# Maximum zone-centre phonon frequency without LO shift, minimum optical phonon frequency and density of crystals that contain carbon

All 9 crystals that contain carbon in the table were run with PBE in GPAW 26.7.0, and the columns give maximum zone-centre phonon frequency without LO shift, minimum optical phonon frequency and density.

```
crystal   structure  max. phonon at Γ, no LO shift (cm⁻¹)  min. optical phonon at Γ (cm⁻¹)  density (g/cm³)
ScInHgC2      P-4m2                                   388                           -74.46             7.02
In2CS          P3m1                                   513                            66.25             5.30
TaWC2        P4/mmm                                   607                           113.43            14.90
CaGa2C2        P2/m                                   797                           113.97             4.42
NbGaC2          R3m                                   745                           129.97             5.61
Si3C           P3m1                                   698                           135.23             2.68
NaLiC2         Imm2                                  1874                           169.59             1.46
TiNbC          P3m1                                   613                           178.16             6.23
Si5SnC6        P31m                                   847                           187.58             4.03
```

By and large, the density is lower for crystals whose maximum zone-centre phonon frequency without LO shift is higher. Not every crystal follows the trend. For CaGa2C2 the maximum zone-centre phonon frequency without LO shift is 797 cm⁻¹, higher than the 698 cm⁻¹ of Si3C, and still its density (4.42 g/cm³) is higher than that of Si3C (2.68 g/cm³). TaWC2 has the highest density here (14.90 g/cm³), and NaLiC2 the lowest (1.46 g/cm³). Imaginary phonon frequencies show up as negative values in the table. Whenever one appears, the structure is not stable in the form that was calculated.